Values of mean nearest-neighbour distance, electron affinity, surface energy and ionisation energy for 8 films with (100) faces that contain phosphorus follow. They were calculated with PBE in VASP 6.6.1.

```
crystal,crystal structure,film,mean nearest-neighbour distance (Å),electron affinity (eV),surface energy (J/m²),ionisation energy (eV)
GaPO4(100),I-4,7.5 Å,1.60,5.431,0.870,8.5
Al4GaP5(100),I-4m2,7.8 Å,2.35,4.292,0.856,5.7
GaInP2(100),Pmn2_1,4.0 Å,2.36,3.663,0.445,5.7
Al3As2P(100),I-4m2,8.0 Å,2.41,4.247,0.753,5.4
Al3Ga2As3P2(100),Imm2,6.0 Å,2.40,4.945,0.770,5.3
Ga6AsP5(100),C2,5.9 Å,2.37,4.871,0.780,5.3
Ga3Sb2P(100),I-4m2,8.5 Å,2.53,4.205,0.462,4.5
Ga2AsP(100),C2/m,13.1 Å,2.39,4.390,0.910,4.5
```

Surface energy and electron affinity tend to rise together. Al4GaP5(100) is an exception: its surface energy is higher than that of Al3Ga2As3P2(100) (0.856 J/m² against 0.770 J/m²), yet its electron affinity is smaller (4.292 eV against 4.945 eV). The electron affinity ranges from 3.663 eV for GaInP2(100) to 5.431 eV for GaPO4(100). The surface energy hardly separates GaPO4(100) (0.870 J/m²) from Al4GaP5(100) (0.856 J/m²), while the electron affinity does, at 5.431 eV and 4.292 eV.